## Table of band gaps: crystals that contain gallium

Calculations with BLYP in VASP 6.6.1 give the band gaps of the 11 crystals that contain gallium collected in the table. The crystal structures had been relaxed beforehand with another method, PBE. The mean atomic mass needs no calculation of this kind, since it follows from the formula alone.

```
crystal        structure  mean atomic mass (u)  band gap (eV)
GaBi              P4/nmm                   139          0.000
Al2GaInSe6            R3                    71          0.000
AlGaIn3As3N2          Cm                    69          0.000
GaCuSeS       I2_12_12_1                    61          0.340
GaCuSeS              P-4                    61          0.361
AlGaAsN             Pmm2                    46          0.000
Al2GaInS6             R3                    43          1.166
Al2GaInO6             R3                    33          3.122
Al3Ga2CuO8            P1                    29          0.406
GaPO4             P3_121                    27          4.395
GaPO4             C222_1                    27          4.381
```

Crystals with a larger band gap mostly have a lower mean atomic mass. Compare GaCuSeS (I2_12_12_1) with AlGaAsN. The band gap of GaCuSeS (I2_12_12_1) is 0.340 eV, that of AlGaAsN 0.000 eV, and yet the mean atomic mass of GaCuSeS (I2_12_12_1) (61 u) is higher than that of AlGaAsN (46 u). The mean band gap is 3.076 eV for the 4 crystals that contain oxygen and 0.267 eV for the rest of the table. Along Al2GaInO6 3.122 eV, Al2GaInS6 1.166 eV, Al2GaInSe6 0.000 eV, where one element moves down its group while the rest stay the same, the band gap decreases step by step.